### Summary of gap between filled and empty levels and maximum atomic spin moment for point defects in crystals that contain oxygen

Calculations with SCAN, carried out in VASP 6.6.1, provide the gap between filled and empty levels and maximum atomic spin moment of the 16 point defects in crystals that contain oxygen listed below. The geometries were taken from an earlier relaxation with PBE.

```
crystal       crystal structure                                                                 defect  gap between filled and empty levels (eV)  max. spin moment of an atom (μB)
LiYO2                    P2_1/c                                     Li-on-Y antisite, cell of 32 atoms                                     0.000                              0.38
Y2TaNbO8                     C2                                      Nb interstitial, cell of 25 atoms                                     0.521                              0.35
Ba2SrTi3O9                   Pm                                                                11.1% N                                     0.000                              0.57
ZrHfO4                    P-4m2                                           Hf vacancy, cell of 23 atoms                                     0.880                              0.67
SrTi2PbO6                  Pmm2                              O vacancy (site 1 of 4), cell of 29 atoms                                     0.116                              0.00
ScAlO3                      R32                                                                16.7% F                                     0.576                              0.40
WO3                      P4/nmm                                       H interstitial, cell of 33 atoms                                     0.562                              0.38
Sc2FeBiO6                    R3                                      Bi interstitial, cell of 41 atoms                                     0.101                              3.95
Ba2ZrTiO6                 Fm-3m                                           Ba vacancy, cell of 29 atoms                                     0.000                              0.14
BaSr2Ti2SnO9               P3m1                      Ti-on-Sr antisite (site 1 of 2), cell of 30 atoms                                     0.151                              0.94
AlBO3                      R-3c                                             Ge-doped, cell of 40 atoms                                     1.146                              0.41
SiO2                     P3_121                                                               16.7% Al                                     0.000                              0.21
Zr3GeO8                   I-42m                             Zr vacancy (4-fold site), cell of 23 atoms                                     0.646                              0.67
BPO4                        I-4                                            P vacancy, cell of 29 atoms                                     0.000                              0.20
NaCrO2                     C2/m                                             Sr-doped, cell of 32 atoms                                     0.000                              2.91
HfSnO4                     Cmmm  Sn vacancy, +1.6% biaxial strain in the (100) plane, cell of 23 atoms                                     0.000                              0.70
```

The values of maximum atomic spin moment do not follow those of gap between filled and empty levels in any recognizable pattern here.